The table lists elastic constant C11, density and elastic constant C44 for 18 crystals of four elements. All values were calculated with PET-OMAD-S in UPET 0.3.1.

| crystal | structure | C11 (GPa) | density (g/cm³) | C44 (GPa) |
|---|---|---|---|---|
| BeAg2SnSe4 | I-42m | 66 | 5.76 | 25 |
| Al2BSb2As | P3m1 | 110 | 4.58 | 30 |
| Ta2Nb2BC | P-3m1 | 359 | 11.22 | 61 |
| Al3Ga2BP6 | P3m1 | 143 | 3.06 | 38 |
| CdSnSbP | R3m | 49 | 5.36 | 15 |
| Cs2CdSnCl6 | P4/mmm | 58 | 3.82 | 8 |
| ZrVWC2 | R3m | 402 | 9.73 | 89 |
| AlInBiAs | R3m | 80 | 5.90 | 18 |
| Zr2HfC2N | P3m1 | 434 | 9.00 | 179 |
| CsLaAsCl | R3m | 54 | 4.62 | 12 |
| ZrHfMo4N6 | P312 | 463 | 9.79 | 228 |
| TaNb2WGe4 | R3m | 194 | 10.07 | 90 |
| K2Ba3Sr2Ca | R3m | 15 | 2.56 | 3 |
| Hf2Si2SeS | P4mm | 233 | 8.57 | 84 |
| Ga2InBi2Sb | P3m1 | 69 | 6.73 | 15 |
| Y3Sc2GaN6 | P3m1 | 326 | 5.70 | 92 |
| Zn3Cd2TeS4 | R3m | 86 | 4.92 | 15 |
| NaScTeS | R3m | 90 | 4.02 | 23 |

In most cases, the crystal with the higher elastic constant C11 also has the higher elastic constant C44. The tendency does not hold for Ta2Nb2BC and TaNb2WGe4. Here Ta2Nb2BC has the higher elastic constant C11, 359 GPa against 194 GPa, but a lower elastic constant C44, 61 GPa against 90 GPa. Splitting the table, the 3 crystals that contain nitrogen average 166 GPa in elastic constant C44. The others average 35 GPa. ZrHfMo4N6 has the highest elastic constant C44 in the table, at 228 GPa. K2Ba3Sr2Ca has the lowest, at 3 GPa.

Calculations of this kind do not show whether all of these crystals can be made. Some exist only on paper.